We computed substitution energy, density of states near the Fermi level and distance to the site's neighbours with PBE in VASP for 11 silicon-doped crystals, and the table gives the results.

```
crystal    crystal structure                                                               defect  substitution energy (eV)  DOS within 0.4 eV of the Fermi level (states/eV per atom)  mean distance to neighbours (Å)
AlB4PN4                  R3m                                           Si-doped, cell of 40 atoms                     4.306                                                        0.1                             1.71
AlGaPN                   R3m                                           Si-doped, cell of 28 atoms                     2.139                                                        0.2                             1.92
Nb4AsP3                 Pmm2                                           Si-doped, cell of 32 atoms                     0.826                                                        0.3                             2.59
TiTaAl4                 Imma                                           Si-doped, cell of 24 atoms                     0.132                                                        0.5                             2.80
LiBe2GePb             P4/nmm                                           Si-doped, cell of 30 atoms                    −0.015                                                        0.2                             2.34
CaPd2Ge2              I4/mmm  Si-doped, −1.5% biaxial strain in the (001) plane, cell of 25 atoms                    −0.252                                                        0.5                             2.44
Al3Pd4Ge                  R3                                           Si-doped, cell of 32 atoms                    −0.319                                                        0.2                             2.80
TiAl                 WC type                                           Si-doped, cell of 36 atoms                    −0.461                                                        1.1                             2.84
GaRu3               P6_3/mmc                                           Si-doped, cell of 24 atoms                    −0.520                                                        1.3                             2.66
Cu3AsSe4               I-42m                                           Si-doped, cell of 32 atoms                    −1.141                                                        0.4                             2.35
ScBSe3                 I-4m2  Si-doped, −1.5% biaxial strain in the (001) plane, cell of 25 atoms                    −1.294                                                        0.2                             2.37
```

The density of states near the Fermi level and the distance to the site's neighbours tend to go up together: where the density of states near the Fermi level is higher, the distance to the site's neighbours is mostly larger as well. Look at Si-doped CaPd2Ge2 and Si-doped Al3Pd4Ge to see that the rule is not strict: Si-doped CaPd2Ge2 has a higher density of states near the Fermi level (0.5 states/eV per atom against 0.2 states/eV per atom), but a smaller distance to the site's neighbours (2.44 Å against 2.80 Å).

All defects here are neutral. Their energies refer to atoms exchanged with the pure elements.